The table below lists the change in volume per atom and density of states near the Fermi level of 16 point defects in crystals that contain nitrogen, calculated with PBE in SIESTA 5.4.2.

```
crystal     crystal structure                                               defect  change in volume (%)  DOS within 0.4 eV of the Fermi level (states/eV per atom)
AlGaAsN                  P3m1                                                25% C                  −9.4                                                       0.15
NaScI2N2               P4/mbm                                                25% S                  −6.5                                                       0.41
Zr2AlN               P6_3/mmc                                               25% Hf                  −1.0                                                       0.37
Cu2NF                   P-4m2                                              12.5% C                  −0.4                                                       0.35
Ga3PN2                 P6_3mc                                              8.33% C                  −0.2                                                       0.07
ZrTaCN                    R3m     25% Nb, +4.5% biaxial strain in the (0001) plane                   0.1                                                       0.34
HfNbCN                    R3m                                               25% Zr                   0.4                                                       0.33
TiN                 rock salt                                                25% O                   0.5                                                       0.49
ZrTi4N5                  Immm                                                10% O                   0.5                                                       0.42
TaN                   WC type     25% Hf, −2.4% biaxial strain in the (0001) plane                   0.5                                                       0.33
Zr2Hf2TiN5               R-3m                                              6.67% B                   1.2                                                       0.34
Nb2N                    P-31m                                              16.7% B                   1.9                                                       0.42
NbMoCN                   P3m1                                             11.1% Sb                   2.7                                                       0.41
Nb3RuN4                  P3m1  8.33% Sn, −0.75% biaxial strain in the (0001) plane                   4.5                                                       0.43
ZrHfN2                  P-6m2                                              12.5% P                   6.0                                                       0.28
Ti2NbCN2                 Immm                                                25% P                   9.8                                                       0.33
```

Compare the density of states near the Fermi level and change in volume per atom columns: no clear pattern links them. Averaged over the 5 crystals that contain niobium, the change in volume per atom is 3.9 %. The remaining crystals average −0.8 %.